Below are lattice parameter a, density and band gap for 7 crystals of space group Pmm2 that contain sulfur. All numbers come from PBEsol calculations run in the unnamed code.

```
crystal      a (Å)  density (g/cm³)  band gap (eV)
CaZr2PbS6   4.8885              4.1           0.65
ZnHg3Te3S   4.4081              7.4           0.00
SrZr2PbS6   4.9179              4.5           0.59
Zn3Cd3SeS5  3.6802              5.9           0.00
Zr4SO7      3.4874              5.4           1.69
MgZr2PbS6   4.3250              3.7           1.37
PbSnS2      4.1155              6.5           0.00
```

In general, the band gap falls as the density rises, with a few departures. Compare Zr4SO7 with CaZr2PbS6. The density of Zr4SO7 is 5.4 g/cm³, that of CaZr2PbS6 4.1 g/cm³, and yet the band gap of Zr4SO7 (1.69 eV) is larger than that of CaZr2PbS6 (0.65 eV). Splitting the table, the 4 crystals that contain zirconium give a mean band gap of 1.07 eV, and the remaining ones 0.00 eV. In MgZr2PbS6 1.37 eV, CaZr2PbS6 0.65 eV, SrZr2PbS6 0.59 eV, only one element changes, moving down its group, and each step lowers the band gap.

Measured band gaps are usually larger than those from PBEsol.